This table records the calculated formation energy, mean nearest-neighbour distance, Debye temperature and elastic constant C11 for 11 crystals of space group R3c. All calculations were done with SevenNet-l3i5 in SevenNet.

| crystal | formation energy (eV/atom) | mean nearest-neighbour distance (Å) | elastic Debye temperature (K) | C11 (GPa) |
|---|---|---|---|---|
| Na3AsSe3 | -0.81 | 2.66 | 151.00 | 29.77 |
| Au3AsSe3 | -0.06 | 2.47 | 121.49 | 39.02 |
| RuBiO3 | -0.93 | 2.13 | 296.48 | 235.41 |
| ScInO3 | -2.52 | 2.10 | 492.04 | 265.88 |
| PbGeO3 | -1.31 | 2.08 | 372.65 | 257.76 |
| ZrZnO3 | -2.49 | 2.03 | 469.01 | 248.02 |
| HfZnO3 | -2.64 | 2.00 | 433.70 | 267.50 |
| AlInO3 | -2.23 | 1.95 | 592.50 | 346.60 |
| ScAlO3 | -3.23 | 1.93 | 756.26 | 356.57 |
| TiAlO3 | -2.86 | 1.91 | 682.10 | 344.91 |
| ZnSiO3 | -1.99 | 1.84 | 771.76 | 466.31 |

Crystals with a higher elastic constant C11 mostly had a higher Debye temperature as well. Against this tendency, Au3AsSe3 had a higher elastic constant C11 than Na3AsSe3 (39.02 GPa against 29.77 GPa) but a Debye temperature that was lower (121.49 K against 151.00 K).